**Crystals of space group P2: bulk modulus and transverse speed of sound**

The 16 crystals of space group P2 in the table come with their bulk modulus and transverse speed of sound. These are PBEsol results from VASP 6.6.1.

| crystal | bulk modulus (GPa) | transverse speed of sound (km/s) |
|---|---|---|
| Nb2GaInO8 | 189 | 3.348 |
| ZrHfGe2O8 | 180 | 2.941 |
| LuTa2InO8 | 162 | 2.693 |
| Sc2TaNbO8 | 179 | 3.452 |
| TaNbGa2O8 | 208 | 3.456 |
| MgZnTe2O8 | 139 | 3.453 |
| MgZnW2O8 | 152 | 2.908 |
| YScTaNbO8 | 112 | 2.474 |
| TaNbIn2O8 | 178 | 3.073 |
| SiSn3O8 | 208 | 3.818 |
| Si2GeSnO8 | 253 | 4.794 |
| LuYTa2O8 | 153 | 2.890 |
| YScTa2O8 | 133 | 2.641 |
| LuScTa2O8 | 163 | 2.813 |
| ZrHfTiGeO8 | 188 | 2.976 |
| SiGe2SnO8 | 237 | 4.447 |

Of all entries, Si2GeSnO8 has the highest bulk modulus, 253 GPa. YScTaNbO8 has the lowest one, 112 GPa. Crystals with a higher transverse speed of sound mostly have a higher bulk modulus as well. MgZnTe2O8 and ZrHfGe2O8 go against this tendency. MgZnTe2O8 has the higher transverse speed of sound (3.453 km/s against 2.941 km/s), but its bulk modulus is lower (139 GPa against 180 GPa). TaNbGa2O8 and MgZnTe2O8 have nearly the same transverse speed of sound, 3.456 km/s and 3.453 km/s. Their bulk modulus differs clearly: 208 GPa against 139 GPa.